**Crystals of three elements: elastic constant C12, elastic constant C33, effective hole mass and band gap**

Below are 11 crystals of three elements with their elastic constant C12, elastic constant C33, effective hole mass and band gap, all calculated with PBEsol using GPAW.

| crystal | C12 (GPa) | C33 (GPa) | hole mass (mₑ) | band gap (eV) |
|---|---|---|---|---|
| K4HI3 (P4/mmm) | 11.9 | 29 | 8.3 | 3.1 |
| Rb4HCl3 (P4/mmm) | 15.9 | 37 | 1.8 | 3.1 |
| Na3AsS4 (P-42_1c) | 12.6 | 41 | 0.9 | 1.4 |
| ZrTiO4 (R-3m) | 166.6 | 329 | 0.6 | 1.5 |
| LiGaS2 (R-3m) | 44.2 | 97 | 0.6 | 1.2 |
| Ca2AsBr (R-3m) | 22.3 | 51 | 0.5 | 1.3 |
| MgZnSe2 (P3m1) | 43.3 | 96 | 0.3 | 1.6 |
| RbLuTe2 (R-3m) | 15.7 | 55 | 0.3 | 1.2 |
| BeCd2Se3 (P3m1) | 40.2 | 118 | 0.2 | 0.9 |
| CsCd4P3 (P4/mmm) | 18.3 | 45 | 0.2 | 0.4 |
| Ga2GeSe (I-42d) | 46.7 | 90 | 0.1 | 0.3 |

Crystals with a higher elastic constant C33 mostly have a higher elastic constant C12. The tendency does not hold for BeCd2Se3 against Ga2GeSe. With an elastic constant C33 of 118 GPa against 90 GPa, BeCd2Se3 still has an elastic constant C12 of 40.2 GPa, which is lower than the 46.7 GPa of Ga2GeSe. At 166.6 GPa, the elastic constant C12 of ZrTiO4 is the highest. At 11.9 GPa, that of K4HI3 is the lowest.